The table lists the density of states near the Fermi level, change in volume per atom and distance to the site's neighbours of 15 point defects in crystals that contain rhenium. All values were calculated with r2SCAN in VASP.

```
crystal    crystal structure                      defect  DOS within 0.4 eV of the Fermi level (states/eV per atom)  change in volume (%)  mean distance to neighbours (Å)
Re2WO9                P4/mmm                     5.56% N                                                      0.175                   0.8                            1.868
HfReSi                 P-62m                    16.7% Ga                                                      0.354                   0.8                            2.707
BaReO3      cubic perovskite   F-doped, cell of 40 atoms                                                      0.548                   0.9                            2.165
ReW3O12               P4/mmm   N-doped, cell of 32 atoms                                                      0.116                   0.4                            1.869
NbReSi                 P-62m                    11.1% Ge                                                      0.449                   1.4                            2.572
ReB2                P6_3/mmc                    12.5% Mo                                                      0.223                   0.4                            2.264
Ba2MgReO6              Fm-3m                     16.7% N                                                      0.002                   1.4                            2.051
Re                       hcp  Mo-doped, cell of 36 atoms                                                      0.810                   0.2                            2.772
ReMo3                 P4/mmm                    16.7% Ta                                                      0.651                   1.5                            2.732
Re3MoO12                Pmmm  Ta-doped, cell of 32 atoms                                                      0.164                   1.7                            1.959
TiTaRe2              Heusler   W-doped, cell of 32 atoms                                                      0.449                   0.0                            2.712
AlRe3                   Cmcm  Ga-doped, cell of 24 atoms                                                      0.613                   0.2                            2.675
ZrReSi                 P-62m  Hf-doped, cell of 27 atoms                                                      0.244                  -0.3                            2.861
Re2C                P6_3/mmc  Mn-doped, cell of 24 atoms                                                      0.276                  -1.3                            2.076
Re7B3                 P6_3mc                     7.14% W                                                      0.487                   0.4                            2.289
```

The distance to the site's neighbours and the density of states near the Fermi level tend to rise together. A crystal with a larger distance to the site's neighbours usually has a higher density of states near the Fermi level too. Hf-doped ZrReSi does not fit the trend when compared with F-doped BaReO3. It has the larger distance to the site's neighbours of the two (2.861 Å and 2.165 Å). However, its density of states near the Fermi level is lower (0.244 states/eV per atom and 0.548 states/eV per atom).

HfReSi with 16.7% Ga and Re7B3 with 7.14% W are also an exception. HfReSi with 16.7% Ga has the larger distance to the site's neighbours (2.707 Å against 2.289 Å), but its density of states near the Fermi level is lower (0.354 states/eV per atom against 0.487 states/eV per atom). Of all the crystals, Hf-doped ZrReSi has the largest distance to the site's neighbours (2.861 Å). Re2WO9 with 5.56% N has the smallest distance to the site's neighbours (1.868 Å).